### Computed density of states near the Fermi level, mean nearest-neighbour distance and surface energy for a set of films that contain tungsten

The 12 films that contain tungsten below are listed with their density of states near the Fermi level, mean nearest-neighbour distance and surface energy, computed by LDA in VASP.

```
crystal	crystal structure	film	DOS within 0.2 eV of the Fermi level (states/eV per atom)	mean nearest-neighbour distance (Å)	surface energy (J/m²)
TiTaW2(010)	Cmm2	9.0 Å	1.2	2.680	2.930
WMo4(110)	I4/m	4.9 Å	1.1	2.540	3.600
NbWMo(010)	Fmm2	6.7 Å	1.0	2.696	3.260
NbW(010)	Cmmm	6.7 Å	1.0	2.720	3.139
NbWO4(100)	Cmmm	6.9 Å	0.7	1.932	1.744
WSi2(110)	I4/mmm	6.8 Å	0.7	2.520	2.587
W2Mo(10-10)	P-3m1	11.5 Å	0.7	2.611	3.763
NbW2CN2(11-20)	P-6m2	7.2 Å	0.5	2.099	3.440
WMoN2(100)	Pnnm	7.3 Å	0.4	2.090	2.512
TaWN2(11-20)	P3m1	4.5 Å	0.4	1.983	1.755
IrWO4(010)	Cmmm	13.3 Å	0.4	1.947	1.256
WN(11-20)	WC type	5.7 Å	0.3	2.082	2.205
```

No crystal in the table exceeds NbW(010) in mean nearest-neighbour distance (2.720 Å), and none falls below NbWO4(100) (1.932 Å). A larger mean nearest-neighbour distance mostly goes with a higher surface energy in these crystals. Counter to this, TiTaW2(010) combines a larger mean nearest-neighbour distance than NbW2CN2(11-20) (2.680 Å against 2.099 Å) with a lower surface energy (2.930 J/m² against 3.440 J/m²). NbW(010) and WMo4(110) also depart from the tendency. NbW(010) has the larger mean nearest-neighbour distance (2.720 Å against 2.540 Å), but its surface energy, 3.139 J/m², is lower than that of WMo4(110), 3.600 J/m². Although NbW2CN2(11-20) and WN(11-20) nearly agree in mean nearest-neighbour distance, at 2.099 Å and 2.082 Å, their values of surface energy are distinct: 3.440 J/m² and 2.205 J/m².